The following table holds results for 8 crystals of space group P3m1, namely their effective hole mass, effective electron mass and formation energy. These were computed with PBEsol in Quantum ESPRESSO. The mean atomic mass is taken from the formula of each crystal and does not come from the calculations.

```
crystal     hole mass (mₑ)  electron mass (mₑ)  mean atomic mass (u)  formation energy (eV/atom)
Al2InB3N6            1.128               0.867                 23.77                       -0.68
Sc2GaBN4             0.632               0.320                 28.31                       -0.94
InBiS2               0.553               0.951                 96.98                       -0.14
MgPbSeS              0.590               0.417                 85.63                       -0.76
ScAlGaN3             0.682               0.460                 30.61                       -1.16
GaB3P2N2             0.392               0.341                 24.01                       -0.35
Al3Ga3AsP5           0.330               0.312                 43.33                       -0.46
Si3GeO8              1.764               0.580                 23.74                       -2.51
```

Across most of the table, the crystals with a larger effective hole mass are the ones with a lower formation energy. One exception is Al2InB3N6 compared with Sc2GaBN4: its effective hole mass is larger, 1.128 mₑ against 0.632 mₑ, but its formation energy of -0.68 eV/atom is higher than the -0.94 eV/atom of Sc2GaBN4.